# Computed volume per atom, elastic constant C44 and elastic constant C11 for crystals of three elements

Using the unnamed code at the PBEsol level, the volume per atom, elastic constant C44 and elastic constant C11 were worked out for 8 crystals of three elements, as the table shows.

| crystal | volume per atom (Å³) | C44 (GPa) | C11 (GPa) |
|---|---|---|---|
| KAgTe (P4/nmm) | 29.255 | 9.0 | 53 |
| Li3NbS4 (P-43m) | 27.244 | 3.4 | 31 |
| AlInP2 (P3m1) | 22.799 | 30.2 | 128 |
| Ag5BrCl4 (I4/mmm) | 20.779 | 5.1 | 65 |
| GaAg2Au (P-6m2) | 16.571 | 30.1 | 166 |
| Y3InN4 (I4/mmm) | 13.955 | 113.7 | 315 |
| Co2Ni3Si10 (I4/mmm) | 12.712 | 107.0 | 296 |
| Ge5SnN8 (R-3m) | 10.508 | 137.2 | 448 |

The elastic constant C11 and the volume per atom tended to move in opposite directions in this table. A counterexample came from KAgTe and Li3NbS4: with 53 GPa the elastic constant C11 of KAgTe was higher than the 31 GPa of Li3NbS4, but its volume per atom of 29.255 Å³ was larger than 27.244 Å³. The largest volume per atom belonged to KAgTe (29.255 Å³), the smallest to Ge5SnN8 (10.508 Å³).